The table lists the maximum shift of a host atom, outward shift of the neighbours and defect formation energy of 10 point defects in crystals that contain molybdenum, calculated with PBE in GPAW.

```
crystal    crystal structure                                                                     defect  max. shift of a host atom (Å)  mean outward shift of neighbours (Å)  defect formation energy (eV)
WMoS4                      –                                   S-on-W antisite, sheet, cell of 36 atoms                            0.1                                 0.067                          6.03
WMo3C4                  Pmm2                                 Mo vacancy (site 2 of 2), cell of 31 atoms                            0.1                                 0.107                          6.01
NbW2Mo2                 I4mm                                 W vacancy (14-fold site), cell of 24 atoms                            0.1                                -0.019                          3.43
MoSiC2                 P-4m2  C-on-Si antisite, +1% biaxial strain in the (001) plane, cell of 32 atoms                            0.3                                -0.317                          2.42
Rh3Mo               P6_3/mmc                                               Rh vacancy, cell of 23 atoms                            0.1                                -0.040                          1.94
W2MoS6                     –                           W vacancy (site 2 of 2), sheet, cell of 26 atoms                            0.1                                 0.028                          6.80
W3MoSi7Ge               I4mm                  Si vacancy (next to 1 Ge, 4 Si and 5 W), cell of 23 atoms                            0.2                                -0.032                          2.48
MoSi2                 P6_222                                               Si vacancy, cell of 26 atoms                            0.2                                -0.047                          1.64
ZrMo2            cubic Laves                                               Mo vacancy, cell of 23 atoms                            0.1                                -0.105                          3.34
TaWMo5P7                P3m1                           Ta-on-P antisite (site 3 of 7), cell of 42 atoms                            0.4                                 0.197                          4.16
```

The defect formation energy ranges from 1.64 eV for the Si vacancy in MoSi2 to 6.80 eV for the W vacancy in W2MoS6. Crystals with a higher defect formation energy mostly have a larger outward shift of the neighbours as well. One exception is the W vacancy in W2MoS6. Its defect formation energy is higher than that of the Ta-on-P antisite in TaWMo5P7, 6.80 eV against 4.16 eV, but its outward shift of the neighbours is smaller, 0.028 Å against 0.197 Å. The 6 crystals that contain tungsten have a mean defect formation energy of 4.82 eV, the others one of 2.33 eV. The energies given are for neutral defects whose atoms come from or go to the pure elements.